# Crystals that contain antimony: formation energy and volume per atom

The table covers 9 crystals that contain antimony. Their formation energy and volume per atom were obtained from calculations with PBE in VASP 6.6.1.

| crystal | structure | formation energy (eV/atom) | volume per atom (Å³) |
|---|---|---|---|
| TbNi5Sb | R-3m | −0.366 | 14.29 |
| AlGaSbAs | Pm | −0.251 | 26.89 |
| GaIn5SbAs4P | Cm | −0.206 | 29.13 |
| Ga6Sb3AsP2 | P31m | −0.203 | 25.77 |
| Ga2In3Sb3As2 | Imm2 | −0.164 | 31.13 |
| InNiCuSb | P2_1 | −0.053 | 18.04 |
| Ga3SbPN | Imm2 | −0.027 | 20.02 |
| InAu9SnSb | P4mm | −0.021 | 19.52 |
| GaB3Sb2P2 | R3m | 0.098 | 17.32 |

Ga2In3Sb3As2 marks the upper end of the volume per atom range with 31.13 Å³, and TbNi5Sb the lower end with 14.29 Å³. In this set, knowing the formation energy gives no useful indication of the volume per atom. Splitting the table into the 4 crystals that contain arsenic and the rest gives mean volumes per atom of 28.23 Å³ and 17.84 Å³.